## Comparing point defects in crystals that contain bismuth by distance to the site's neighbours and substitution energy

Here the calculated distance to the site's neighbours and substitution energy are shown for 15 point defects in crystals that contain bismuth. The values come from r2SCAN calculations carried out in the unnamed plane-wave code.

```
crystal,crystal structure,defect,mean distance to neighbours (Å),substitution energy (eV)
Ti4Bi2O11,C2/m,"Se-doped, cell of 34 atoms",2.510,5.1
Y2BiO2,I4/mmm,"N-doped, −0.75% biaxial strain in the (001) plane, cell of 25 atoms",2.163,4.3
LuScPt2Bi2,R3m,"Zn-doped, cell of 24 atoms",2.897,3.4
Bi,R-3m,"Co-doped, cell of 32 atoms",2.849,2.6
Bi2S3,–,"Sb-doped, sheet, cell of 30 atoms",3.109,1.8
Bi2TeO2,I4/mmm,"Sb-doped, cell of 25 atoms",3.753,1.6
Hf4BiAsP2,P-6m2,"Ta-doped, cell of 32 atoms",2.479,1.3
NaBi,P4/mmm,"Ti-doped, cell of 32 atoms",3.305,0.7
Bi2SeO2,I4/mmm,"Te-doped, cell of 25 atoms",3.594,0.6
Th2Sn3Bi3,R-3m,"Al-doped, cell of 32 atoms",3.373,0.3
Ag3BiTe4,C2/m,"S-doped, cell of 24 atoms",2.852,0.0
Ag4SnBi,F-43m,"In-doped, cell of 24 atoms",3.308,-0.2
YScPt2Bi2,P-4m2,"Sn-doped, cell of 24 atoms",2.750,-0.4
BiFeO3,R3c,"Ta-doped, cell of 30 atoms",2.000,-3.1
Pt2Bi2O7,Fd-3m,"Cr-doped, cell of 44 atoms",1.987,-4.3
```

The two ends of the distance to the site's neighbours column are Sb-doped Bi2TeO2, whose value of 3.753 Å is the largest, and Cr-doped Pt2Bi2O7, whose value of 1.987 Å is the smallest. In this table, the substitution energy and the distance to the site's neighbours show no clear relation to each other. All defects considered here are neutral. Their energies refer to atoms exchanged with the pure elements.